## Mean nearest-neighbour distance, density of states near the Fermi level and Fermi velocity for a set of crystals of two elements

We report calculated mean nearest-neighbour distance, density of states near the Fermi level and Fermi velocity for 15 crystals of two elements. Calculations used vdW-DF-cx in VASP.

<table>
<tr><th>crystal</th><th>structure</th><th>mean nearest-neighbour distance (Å)</th><th>DOS within 0.2 eV of the Fermi level (states/eV per atom)</th><th>mean Fermi velocity (×10⁵ m/s)</th></tr>
<tr><td>InTe</td><td>rock salt</td><td>3.0928</td><td>0.47</td><td>9.837</td></tr>
<tr><td>SiSn</td><td>CsCl type</td><td>3.0025</td><td>0.53</td><td>14.477</td></tr>
<tr><td>SnSb</td><td>zinc blende</td><td>2.9439</td><td>1.05</td><td>4.557</td></tr>
<tr><td>ZrIr3</td><td>Cu3Au type</td><td>2.7898</td><td>0.68</td><td>5.169</td></tr>
<tr><td>Pt2W</td><td>Immm</td><td>2.7258</td><td>0.56</td><td>5.617</td></tr>
<tr><td>RuMo</td><td>WC type</td><td>2.7129</td><td>0.90</td><td>5.100</td></tr>
<tr><td>CuAu</td><td>P4/mmm</td><td>2.6852</td><td>0.30</td><td>9.835</td></tr>
<tr><td>FePd</td><td>P4/mmm</td><td>2.6487</td><td>0.65</td><td>4.588</td></tr>
<tr><td>NiTe</td><td>NiAs type</td><td>2.6266</td><td>0.60</td><td>4.909</td></tr>
<tr><td>Cu3Ge</td><td>I4/mmm</td><td>2.5936</td><td>0.27</td><td>8.387</td></tr>
<tr><td>AlCu</td><td>R-3m</td><td>2.5896</td><td>0.34</td><td>8.986</td></tr>
<tr><td>CuMo</td><td>P4/mmm</td><td>2.5615</td><td>0.66</td><td>5.701</td></tr>
<tr><td>Cu3Si</td><td>I4/mmm</td><td>2.5435</td><td>0.23</td><td>8.902</td></tr>
<tr><td>ZrN</td><td>rock salt</td><td>2.2826</td><td>0.33</td><td>10.194</td></tr>
<tr><td>WN</td><td>NiAs type</td><td>2.1808</td><td>0.66</td><td>4.408</td></tr>
</table>

The highest density of states near the Fermi level is found for SnSb, the lowest density of states near the Fermi level for Cu3Si. In most cases the density of states near the Fermi level is lower where the Fermi velocity is higher.

Compared with Cu3Ge, SiSn has a higher Fermi velocity (14.477 ×10⁵ m/s against 8.387 ×10⁵ m/s), while its density of states near the Fermi level is higher (0.53 states/eV per atom against 0.27 states/eV per atom). A further deviation occurs for InTe and Cu3Si. With Fermi velocity values of 9.837 ×10⁵ m/s and 8.902 ×10⁵ m/s, InTe has the higher Fermi velocity, yet its density of states near the Fermi level (0.47 states/eV per atom) is higher than that of Cu3Si (0.23 states/eV per atom). Fermi velocity is almost the same for SnSb and FePd (4.557 ×10⁵ m/s, 4.588 ×10⁵ m/s), whereas their density of states near the Fermi level values are 1.05 states/eV per atom and 0.65 states/eV per atom. Mean density of states near the Fermi level: 0.36 states/eV per atom for the 5 crystals that contain copper, 0.64 states/eV per atom for the rest.